Using SevenNet-l3i5+D3(BJ) in SevenNet, we calculate the outward shift of the neighbours and maximum shift of a host atom for each of 8 point defects in crystals that contain gallium. The table shows the values.

```
crystal,crystal structure,defect,mean outward shift of neighbours (Å),max. shift of a host atom (Å)
Al2Ga3InN6,P3m1,"Ga vacancy (site 1 of 3), cell of 35 atoms",0.16,0.2
AlGaB4N6,Pm,"B vacancy (site 3 of 4), cell of 23 atoms",0.15,0.2
GaIn3Te2Se2,P3m1,"In-on-Ga antisite, cell of 32 atoms",0.13,0.2
GaInSeS,P-6m2,"In-on-Ga antisite, cell of 32 atoms",0.12,0.2
GaP,zinc blende,"Ga-on-P antisite, cell of 32 atoms",0.04,0.0
Al2GaN3,Cm,"N vacancy (site 2 of 6), cell of 35 atoms",-0.07,0.1
GaInCu2O4,Pmma,"O vacancy (next to 1 Cu, 2 Ga and 1 In), cell of 31 atoms",-0.07,0.9
Al4GaP5,R3m,"Al vacancy (site 3 of 4), cell of 29 atoms",-0.27,0.3
```

The O vacancy in GaInCu2O4 has the largest maximum shift of a host atom in the table, 0.9 Å, and the Ga-on-P antisite in GaP has the smallest maximum shift of a host atom, 0.0 Å. Sorting by outward shift of the neighbours leaves the maximum shift of a host atom without a clear pattern.